# Results on work function and density of states near the Fermi level for films that contain copper

Calculations with the unnamed code at the r2SCAN level have now been completed for 10 films that contain copper, and the table gives their work function and density of states near the Fermi level. All structures come from an earlier relaxation with PBE.

| crystal | crystal structure | film | work function (eV) | DOS within 0.2 eV of the Fermi level (states/eV per atom) |
|---|---|---|---|---|
| CuO(101) | P4_2/mmc | 7.7 Å | 5.5 | 0.69 |
| CuWSi(0001) | – | 9 Å, Cu at the surface | 4.9 | 0.67 |
| CoCu(11-20) | WC type | 8.7 Å | 4.5 | 0.58 |
| SrCu4As2(10-10) | R-3m | 4.9 Å | 4.0 | 0.57 |
| MnCuAs(010) | Pnma | 7.4 Å | 4.4 | 0.57 |
| CuAuSnBi(11-20) | P3m1 | 6.7 Å | 4.5 | 0.51 |
| Zn2Cu5(11-20) | R-3m | 6.6 Å | 4.3 | 0.37 |
| Al6Ni2Cu4Pt3(001) | – | 13 Å, Ni at the surface | 4.2 | 0.30 |
| Al6Cu4Ag2Pt3(001) | – | 13 Å, Ag at the surface | 3.6 | 0.30 |
| Al2Cu2Pt(001) | – | 13 Å, Cu at the surface | 3.8 | 0.27 |

As a rule, a higher density of states near the Fermi level goes along with a larger work function in this table. Against this trend, SrCu4As2(10-10) has a higher density of states near the Fermi level than Zn2Cu5(11-20) (0.57 states/eV per atom and 0.37 states/eV per atom), but its work function of 4.0 eV is smaller than the 4.3 eV of Zn2Cu5(11-20). The 3 crystals that contain platinum have a mean density of states near the Fermi level of 0.29 states/eV per atom, and the others one of 0.57 states/eV per atom.